Entries: 9 crystals that contain fluorine. Columns: bulk modulus, Debye temperature, Young's modulus and elastic constant C33, as calculated with PET-OMAD-S in UPET 0.3.1.

| crystal | bulk modulus (GPa) | elastic Debye temperature (K) | Young's modulus (GPa) | C33 (GPa) |
|---|---|---|---|---|
| AgHF2 (R-3m) | 49.0 | 131.69 | 11.16 | 74 |
| BeF2 (P3_121) | 19.1 | 448.66 | 47.80 | 52 |
| PbClF (P4/nmm) | 54.1 | 202.33 | 52.46 | 66 |
| LiF (wurtzite) | 54.1 | 481.31 | 55.31 | 66 |
| Ag2F (CdI2 type) | 102.4 | 233.11 | 71.14 | 229 |
| Li2NbF6 (P-31m) | 59.3 | 434.14 | 80.59 | 98 |
| Li2ZrF6 (P-31m) | 58.3 | 467.67 | 90.41 | 112 |
| Ni2NF (P-4m2) | 139.8 | 419.98 | 123.52 | 348 |
| TiSF2 (P4/mmm) | 97.7 | 547.90 | 131.64 | 295 |

Of all entries, Ni2NF has the highest elastic constant C33 at 348 GPa, while BeF2 has the lowest at 52 GPa. The bulk modulus and the elastic constant C33 tend to rise together, with some exceptions. Not every pair follows this. For PbClF the bulk modulus is 54.1 GPa, for AgHF2 it is 49.0 GPa, yet the elastic constant C33 of PbClF, at 66 GPa, is lower than the 74 GPa of AgHF2.